The table reports band gap and ionisation energy for 8 films with (001) faces. These values were not measured but calculated, with HSE06 in VASP. The crystal structures had previously been relaxed with r2SCAN.

| crystal | crystal structure | film | band gap (eV) | ionisation energy (eV) |
|---|---|---|---|---|
| PbO2(001) | rutile | 3.4 Å | 2.547 | 9.10 |
| RuS2(001) | Pa-3 | 5.6 Å | 2.035 | 5.69 |
| TiGeO4(001) | P2_1/c | 9.8 Å | 3.636 | 7.91 |
| Ta2CoO6(001) | P4_2/mnm | 9.0 Å | 3.513 | 7.40 |
| GaInS3(001) | C2/m | 14.0 Å | 0.765 | 6.23 |
| GaAs(001) | Pa-3 | 10.4 Å | 1.227 | 5.14 |
| NaSb(001) | P2_1/c | 16.4 Å | 1.308 | 3.82 |
| ScNbO4(001) | P2/c | 10.1 Å | 4.578 | 7.74 |

A broad positive relation between ionisation energy and band gap is seen: the crystals with a higher ionisation energy mostly show a larger band gap. The tendency does not hold for PbO2(001) and ScNbO4(001). With an ionisation energy of 9.10 eV, PbO2(001) exceeds ScNbO4(001) (7.74 eV), but its band gap, 2.547 eV, is smaller than that of ScNbO4(001), 4.578 eV. The ionisation energy is highest for PbO2(001) (9.10 eV) and lowest for NaSb(001) (3.82 eV). Averaged over the 4 crystals that contain oxygen, the ionisation energy is 8.04 eV. For the other crystals, the average is 5.22 eV.